We calculated the density, mean nearest-neighbour distance and band gap of 9 crystals that contain phosphorus with LDA, using SIESTA, and list them in the following table. The mean atomic mass was obtained from the formula of each crystal, not calculated.

```
crystal,structure,density (g/cm³),mean nearest-neighbour distance (Å),mean atomic mass (u),band gap (eV)
CdGeP2,I-42d,4.714,2.3794,61.75,0.851
In2SbP,P-4m2,5.434,2.6263,95.59,0.000
In4As3P,P-4m2,5.471,2.5951,89.38,0.000
TaP,I4_1md,11.612,2.4946,105.96,0.000
Nb4AsP3,Cc,7.095,2.5167,67.43,0.000
Nb4AsP3,C2,7.093,2.5156,67.43,0.000
B5SbAs2P2,R3m,4.750,2.0159,38.76,0.477
TaNb3As2P2,Pmm2,8.630,2.5384,83.93,0.000
Ga2In2SbP3,Amm2,4.951,2.4521,72.97,0.000
```

TaP has the highest density (11.612 g/cm³) and CdGeP2 the lowest density (4.714 g/cm³). In most cases, the higher the density, the smaller the band gap.

CdGeP2 and B5SbAs2P2 have nearly the same density, 4.714 g/cm³ and 4.750 g/cm³, but their band gap differs clearly, 0.851 eV against 0.477 eV. A mean density of 5.045 g/cm³ holds for the 3 crystals that contain antimony, compared with 7.436 g/cm³ for the remaining ones. Band gaps calculated with LDA are usually smaller than measured ones. LDA usually gives volumes slightly smaller than measured, and so densities slightly too high.